# Band gap and electron affinity for a set of sheets that contain selenium

This table holds 10 sheets that contain selenium. The band gap and electron affinity shown for each were calculated with optB88-vdW in SIESTA 5.4.2. All calculations start from structures relaxed with another method, PBE+D3(BJ).

```
crystal              form  band gap (eV)  electron affinity (eV)
MoSeS            2 layers            1.1                     4.3
Pt2Se3S      single layer            0.2                     4.7
Ga2SeS           2 layers            1.8                     3.9
HfSn3Se8         2 layers            0.3                     5.9
WMoSe4           4 layers            0.9                     4.2
BiSb3Te4Se2      2 layers            0.5                     4.4
In2SeS       single layer            1.8                     4.6
WSeS             4 layers            0.9                     4.4
BiSbTeSe2        3 layers            0.5                     4.9
Sc2Te2Se     single layer            0.2                     5.1
```

The electron affinity ranges from 3.9 eV for Ga2SeS up to 5.9 eV for HfSn3Se8. Crystals with a larger band gap mostly have a smaller electron affinity. There are exceptions, such as In2SeS and WMoSe4: In2SeS has the larger band gap (1.8 eV against 0.9 eV), yet its electron affinity is larger (4.6 eV against 4.2 eV).